## Calculated formation energy, minimum direct gap and volume per atom for crystals of four elements

Using AM05 in SIESTA, we calculated the formation energy, minimum direct gap and volume per atom of 17 crystals of four elements, which the table below summarizes. Unlike the other columns, the mean atomic mass is derived from the formula rather than calculated.

```
crystal	mean atomic mass (u)	formation energy (eV/atom)	minimum direct gap (eV)	volume per atom (Å³)
BaSr2Zr3O9 (P-3m1)	49	-3.4546	3.377	14.325
Ca2TiSnO6 (Fm-3m)	34	-2.6135	3.200	12.373
Li2HfMoO6 (R3)	38	-2.4922	3.114	11.298
RbTlSnF6 (P3m1)	58	-2.4687	4.670	17.932
Rb2CdPbF6 (P4/mmm)	60	-2.4665	3.562	20.319
RbCaIBr2 (Pmma)	82	-2.0907	3.779	38.788
HfGeSn2O8 (Cm)	51	-1.9328	1.915	13.412
K2PNO6 (Pm)	22	-1.5608	2.994	17.715
Rb2ScInSe4 (I-42m)	81	-1.2729	2.226	30.731
YAgTeS (Pmm2)	89	-1.0562	0.602	24.853
Rb2GaInSe4 (I-42m)	84	-0.9977	1.951	30.120
Mg4AsNCl2 (I-4m2)	32	-0.9973	1.299	18.062
Pb4Te2SeS (C2/m)	149	-0.4976	0.618	30.713
Al6GaSbAs6 (Cm)	57	-0.3525	1.238	24.127
Ga4InAs2P3 (R3m)	64	-0.3276	0.732	22.704
GaIn2AsP2 (Cm)	73	-0.2313	0.153	25.009
GaSb2AsP2 (Cm)	75	0.0964	0.516	28.090
```

RbCaIBr2 has the largest volume per atom in the table, and Li2HfMoO6 has the smallest volume per atom. Crystals with a higher mean atomic mass tend to have a larger volume per atom as well. Compared with Mg4AsNCl2, HfGeSn2O8 has a higher mean atomic mass (51 u against 32 u) but a smaller volume per atom (13.412 Å³ against 18.062 Å³), contrary to the trend. Some of these crystals exist only on paper, and calculations of this kind cannot show whether all of them can be made.